Computed mean nearest-neighbour distance and density of states near the Fermi level for single layers

This table lists the mean nearest-neighbour distance and density of states near the Fermi level of 9 single layers, calculated with WC in GPAW 26.7.0.

| crystal | mean nearest-neighbour distance (Å) | DOS within 0.2 eV of the Fermi level (states/eV per atom) |
|---|---|---|
| TiSnS4 | 2.46 | 0.144 |
| WMoTe4 | 2.72 | 0.217 |
| AgF | 2.36 | 0.503 |
| TaWSe4 | 2.55 | 0.560 |
| VWSe4 | 2.49 | 0.563 |
| NbWSe4 | 2.54 | 0.591 |
| SnTeSe | 2.85 | 0.657 |
| NiO | 1.89 | 0.687 |
| TaTe2 | 2.78 | 0.687 |

In this table, the mean nearest-neighbour distance and the density of states near the Fermi level don't seem to be related in any clear way. The mean nearest-neighbour distance hardly tells TiSnS4 and VWSe4 apart (2.46 Å against 2.49 Å). The density of states near the Fermi level does, with 0.144 states/eV per atom against 0.563 states/eV per atom.